## Calculated band gaps for a set of crystals of three elements

Calculations with VASP at the HSE03 level supply the band gaps of the 13 crystals of three elements assembled in the table. Structural relaxation preceded the calculations and was performed with PBE. Mean atomic masses are included for reference and follow from the formulas rather than from any calculation.

| crystal | structure | band gap (eV) | mean atomic mass (u) |
|---|---|---|---|
| RbAgCl2 | P-3m1 | 3.791 | 66.06 |
| FeSO4 | Cmcm | 3.514 | 25.32 |
| CeHf3O8 | Pm-3m | 3.458 | 66.97 |
| ZrTiO4 | Cmmm | 3.298 | 33.85 |
| RbAgBr2 | P-3m1 | 3.294 | 88.29 |
| Ce2ZrO6 | I4/mmm | 3.203 | 51.94 |
| SiCO4 | Cmmm | 3.049 | 17.35 |
| Cs2PbO3 | Cmc2_1 | 2.455 | 86.84 |
| B2PN | P-4m2 | 1.120 | 16.65 |
| In2SeS2 | C2 | 0.467 | 74.55 |
| HfGe3Sn4 | P3m1 | 0.372 | 108.90 |
| ZrTiSe4 | Cmmm | 0.224 | 75.83 |
| Al4AsN3 | Amm2 | 0.000 | 28.11 |

Of the crystals in the table, RbAgCl2 has the largest band gap, at 3.791 eV, while Al4AsN3 has the smallest, at 0.000 eV. Across the table, the band gap and the mean atomic mass appear largely unrelated. Those 6 crystals in the table that contain oxygen show a mean band gap of 3.163 eV, the rest one of 1.324 eV. Although the band gaps of FeSO4 (3.514 eV) and CeHf3O8 (3.458 eV) are almost equal, their mean atomic masses differ markedly, at 25.32 u and 66.97 u.